### Elastic constant C44, elastic constant C12, elastic constant C11 and density of crystals that contain silver

We ran PET-MAD-S 1.6 calculations in UPET for 8 crystals that contain silver. The table gives the resulting elastic constant C44, elastic constant C12, elastic constant C11 and density for each of them.

```json
[
  {"crystal": "NaAgICl", "structure": "P4/mmm", "C44 (GPa)": 8.24, "C12 (GPa)": 30.8, "C11 (GPa)": 57.35, "density (g/cm³)": 4.6},
  {"crystal": "Ca2InAgSe4", "structure": "I-42m", "C44 (GPa)": 3.90, "C12 (GPa)": 38.4, "C11 (GPa)": 42.00, "density (g/cm³)": 4.1},
  {"crystal": "YMgAg", "structure": "P-62m", "C44 (GPa)": 28.57, "C12 (GPa)": 48.5, "C11 (GPa)": 67.39, "density (g/cm³)": 5.3},
  {"crystal": "BeAg2PbS4", "structure": "I-42m", "C44 (GPa)": 25.99, "C12 (GPa)": 53.4, "C11 (GPa)": 70.49, "density (g/cm³)": 5.3},
  {"crystal": "CdAg2SiS4", "structure": "I-42m", "C44 (GPa)": 21.18, "C12 (GPa)": 54.0, "C11 (GPa)": 73.26, "density (g/cm³)": 4.5},
  {"crystal": "Th2Ag", "structure": "I4/mcm", "C44 (GPa)": 22.81, "C12 (GPa)": 61.7, "C11 (GPa)": 106.55, "density (g/cm³)": 11.3},
  {"crystal": "InCu2Ag", "structure": "F-43m", "C44 (GPa)": 39.80, "C12 (GPa)": 107.7, "C11 (GPa)": 105.30, "density (g/cm³)": 9.4},
  {"crystal": "InCuAgPd", "structure": "F-43m", "C44 (GPa)": 53.47, "C12 (GPa)": 112.8, "C11 (GPa)": 111.44, "density (g/cm³)": 10.2}
]
```

On the whole, a higher elastic constant C11 tends to come with a higher density. An exception: CdAg2SiS4 has an elastic constant C11 of 73.26 GPa and YMgAg one of 67.39 GPa, so the elastic constant C11 of CdAg2SiS4 is higher. Even so, the density of CdAg2SiS4 (4.5 g/cm³) is lower than that of YMgAg (5.3 g/cm³). Th2Ag has the highest density of all entries (11.3 g/cm³), while Ca2InAgSe4 has the lowest (4.1 g/cm³).

Keep in mind that calculations like these don't show whether all of these crystals can actually be made. Some of them exist only on paper.